**Poisson's ratio, lattice parameter a and shear modulus of crystals of the Cu3Au type**

The table holds 11 crystals of the Cu3Au type. It lists their Poisson's ratio, lattice parameter a and shear modulus. VASP was used to compute these with r2SCAN+rVV10.

```
crystal  Poisson's ratio  a (Å)  shear modulus (GPa)
HfAg3               0.40   4.18                27.34
Ag3Hg               0.38   4.16                26.43
InPt3               0.35   4.01                74.75
ScIn3               0.32   4.48                27.54
ScPd3               0.32   3.97                68.54
Al3Ir               0.31   3.84                76.03
GaNi3               0.31   3.53                91.53
NbRu3               0.30   3.87               139.52
TiNi3               0.28   3.57               109.65
HfRh3               0.28   3.91               131.79
Ru3W                0.27   3.83               187.03
```

Of all crystals here, HfAg3 has the highest Poisson's ratio. Its value is 0.40. The lowest Poisson's ratio is that of Ru3W, at 0.27. The shear modulus mostly falls as the Poisson's ratio grows. A few crystals may break this pattern. InPt3 and ScIn3 go against this tendency. InPt3 has the higher Poisson's ratio, 0.35 against 0.32. Yet its shear modulus is higher, 74.75 GPa against 27.54 GPa.